Calculated values of the minimum direct gap, ionisation energy and electron affinity follow for 16 films that contain chlorine. The method is PBE, and the program is CP2K. The crystal structures had been relaxed with PBEsol beforehand.

| crystal | crystal structure | film | minimum direct gap (eV) | ionisation energy (eV) | electron affinity (eV) |
|---|---|---|---|---|---|
| ZnCl2(100) | Pna2_1 | 9.6 Å | 3.244 | 7.10 | 3.857 |
| LaCl3(0001) | P6_3/m | 10.8 Å | 4.385 | 6.88 | 2.573 |
| NaLiCl2(110) | P4/mmm | 8.1 Å | 5.411 | 6.78 | 1.373 |
| NaCl(110) | rock salt | 4.0 Å | 4.491 | 6.59 | 2.099 |
| BaCSNCl(010) | P2_1/m | 4.6 Å | 4.153 | 6.46 | 2.310 |
| CsRbCl2(10-10) | P-3m1 | 16.0 Å | 4.604 | 6.25 | 1.714 |
| Cs2TiBr2Cl4(110) | Imm2 | 12.0 Å | 1.828 | 6.19 | 4.394 |
| Rb2CdCl4(100) | I4/mmm | 7.8 Å | 3.558 | 6.06 | 2.840 |
| RbCl(001) | rock salt | 9.8 Å | 4.807 | 5.96 | 1.155 |
| RbK5Cl6(010) | C2/m | 13.4 Å | 4.373 | 5.83 | 1.461 |
| Li2HCl(11-20) | R-3m | 15.0 Å | 3.901 | 5.69 | 1.822 |
| Si2Ge2Cl(010) | – | 13 Å, H-capped, Cl at the surface | 0.556 | 5.66 | 5.286 |
| CuCl(10-10) | wurtzite | 9.7 Å | 1.263 | 5.38 | 4.115 |
| LiAgCl2(10-10) | R-3m | 4.3 Å | 1.534 | 5.27 | 3.731 |
| BaHCl(100) | P4/nmm | 6.5 Å | 3.478 | 4.44 | 1.277 |
| Rb4HCl3(110) | P4/mmm | 16.2 Å | 3.290 | 3.93 | 0.836 |

In most cases, a crystal whose electron affinity is larger has a smaller minimum direct gap. An exception: NaCl(110), with a larger electron affinity than Rb4HCl3(110) (2.099 eV against 0.836 eV), has a minimum direct gap of 4.491 eV, which is larger than the 3.290 eV of Rb4HCl3(110). Another counterexample: the electron affinity is larger for LaCl3(0001) (2.573 eV) than for BaHCl(100) (1.277 eV), whereas the minimum direct gap is larger for LaCl3(0001) (4.385 eV) than for BaHCl(100) (3.478 eV). Of the crystals in the table, 3 contain hydrogen. Their mean electron affinity is 1.312 eV, against 2.839 eV for the remaining ones. Highest value of electron affinity: Si2Ge2Cl(010), 5.286 eV. Lowest value: Rb4HCl3(110), 0.836 eV.